# Results for crystals of two elements: mean nearest-neighbour distance and minimum optical phonon frequency

Here are the mean nearest-neighbour distance and minimum optical phonon frequency of 14 crystals of two elements. None of these values is taken from experiment: each comes from my own PBE calculation in SIESTA 5.4.2.

```
crystal,mean nearest-neighbour distance (Å),min. optical phonon at Γ (cm⁻¹)
MgF2 (fluorite),2.17,301
Al2Pt (antifluorite),2.59,219
Nb3Mo (Fm-3m),2.83,188
Sc2O3 (P-3m1),2.12,180
W3Mo (Fm-3m),2.75,171
Ni2Cu3 (C2/m),2.49,163
CoPt (P4/mmm),2.67,151
IrSn2 (fluorite),2.80,139
Zr2Cu (I4/mmm),2.85,133
SiGe (NiAs type),2.66,120
NaPt2 (cubic Laves),2.83,64
Na3As (P6_3/mmc),2.97,62
NaAu2 (cubic Laves),2.97,54
BaS (NiAs type),3.22,47
```

- Crystals with a larger mean nearest-neighbour distance mostly have a lower minimum optical phonon frequency.
- The tendency does not hold for Nb3Mo and SiGe: although the mean nearest-neighbour distance of Nb3Mo (2.83 Å) is larger than that of SiGe (2.66 Å), the minimum optical phonon frequency of Nb3Mo (188 cm⁻¹) is higher than that of SiGe (120 cm⁻¹).
- The 3 crystals that contain sodium have a mean minimum optical phonon frequency of 60 cm⁻¹. For the others the mean is 165 cm⁻¹.